**Calculated density, Young's modulus, longitudinal speed of sound and bulk modulus for crystals of space group P2**

Each row is one of 9 crystals of space group P2. The columns hold the density, Young's modulus, longitudinal speed of sound and bulk modulus. We calculated them in MACE with MACE-MPA-0.

| crystal | density (g/cm³) | Young's modulus (GPa) | longitudinal speed of sound (km/s) | bulk modulus (GPa) |
|---|---|---|---|---|
| Li2ZnSi2O6 | 2.696 | 102.23 | 7.3 | 92.82 |
| ZnCdW2O8 | 7.460 | 106.33 | 4.8 | 117.36 |
| CaHfTa2O8 | 7.697 | 146.96 | 5.3 | 144.53 |
| Hf2TiTaO8 | 7.375 | 115.07 | 5.4 | 161.06 |
| ZrTiV4Si12 | 4.655 | 304.49 | 8.6 | 179.51 |
| ZrTaVSi6 | 6.246 | 302.06 | 7.5 | 187.75 |
| HfTaVSi6 | 7.372 | 302.27 | 6.9 | 189.04 |
| TiTaVSi6 | 6.000 | 336.19 | 8.0 | 197.26 |
| HfSiGeSnO8 | 7.061 | 188.09 | 6.5 | 202.72 |

Crystals with a higher density tend to have a lower longitudinal speed of sound. The tendency does not always hold. For TiTaVSi6 the density is 6.000 g/cm³, for Li2ZnSi2O6 it is 2.696 g/cm³. The longitudinal speed of sound of TiTaVSi6 is 8.0 km/s, which is higher than the 7.3 km/s of Li2ZnSi2O6. ZnCdW2O8 and HfTaVSi6 have nearly the same density, 7.460 g/cm³ and 7.372 g/cm³. Their longitudinal speed of sound differs clearly: 4.8 km/s against 6.9 km/s. The density spans a range from 2.696 g/cm³ for Li2ZnSi2O6 to 7.697 g/cm³ for CaHfTa2O8. Among the crystals that contain hafnium, 4 in all, the mean density is 7.376 g/cm³. Among the others it is 5.411 g/cm³.